### Calculated volume per atom, minimum direct gap and density for crystals of space group P-6m2 that contain sulfur

Below you will find 7 crystals of space group P-6m2 that contain sulfur. Their volume per atom, minimum direct gap and density were calculated with PBE, and GPAW was the program used. Strictly speaking, the mean atomic mass is not a result of these calculations but a value that follows from the formula.

| crystal | volume per atom (Å³) | minimum direct gap (eV) | mean atomic mass (u) | density (g/cm³) |
|---|---|---|---|---|
| La2Se2S | 35.133 | 1.579 | 94 | 4.4 |
| Y2Se2S | 29.946 | 1.665 | 74 | 4.1 |
| LaCuSO | 20.562 | 0.147 | 63 | 5.1 |
| AlGaIn2S6 | 21.502 | 0.190 | 52 | 4.0 |
| Sc2BeP2S | 21.368 | 1.128 | 32 | 2.5 |
| NaLi2CuS2 | 15.991 | 0.490 | 27 | 2.8 |
| Na3LiS4 | 21.354 | 1.087 | 26 | 2.0 |

Next, compare mean atomic mass and volume per atom. In this table, a higher mean atomic mass usually goes along with a larger volume per atom. Looking closely, LaCuSO and Sc2BeP2S do not fit the pattern. The mean atomic mass is 63 u for LaCuSO and 32 u for Sc2BeP2S, while the volume per atom is 20.562 Å³ for LaCuSO and 21.368 Å³ for Sc2BeP2S, so the volume per atom of LaCuSO is smaller.